The rows hold 14 crystals of space group Immm. Their density and mean nearest-neighbour distance are calculated values, obtained with PBE in VASP. The mean atomic masses need no calculation. The formulas fix them.

| crystal | mean atomic mass (u) | density (g/cm³) | mean nearest-neighbour distance (Å) |
|---|---|---|---|
| ScTiB4 | 22.7 | 4.1 | 2.002 |
| Mg4CoO5 | 23.6 | 4.1 | 2.110 |
| Ti3GeO8 | 28.7 | 4.6 | 1.938 |
| Ca2ZnO3 | 32.3 | 4.2 | 2.270 |
| Mg6SiGe2 | 35.5 | 2.7 | 2.761 |
| Zr2NbO6 | 41.3 | 6.3 | 2.185 |
| Mg2HgO3 | 49.5 | 7.1 | 2.125 |
| Hf2SiSnO8 | 52.6 | 7.6 | 1.924 |
| LuAl6Cu6 | 55.2 | 6.3 | 2.593 |
| Zn2Cu3 | 64.3 | 8.3 | 2.601 |
| Al2CuAg2 | 66.7 | 7.0 | 2.674 |
| Sr2PbO3 | 71.7 | 6.5 | 2.329 |
| Al2Pb | 87.1 | 6.3 | 2.925 |
| Mg2SnTe3 | 91.7 | 5.3 | 3.008 |

Where the mean atomic mass is higher, the mean nearest-neighbour distance is mostly larger too. Compare Hf2SiSnO8 with Ca2ZnO3. The mean atomic mass is 52.6 u for Hf2SiSnO8 and 32.3 u for Ca2ZnO3. The mean nearest-neighbour distance is 1.924 Å and 2.270 Å. So Hf2SiSnO8 has the higher mean atomic mass and yet the smaller mean nearest-neighbour distance. The mean nearest-neighbour distance of Mg2SnTe3 is the largest here, at 3.008 Å. That of Hf2SiSnO8 is the smallest, at 1.924 Å.

With PBE, expect volumes a little above measured values and densities a little below.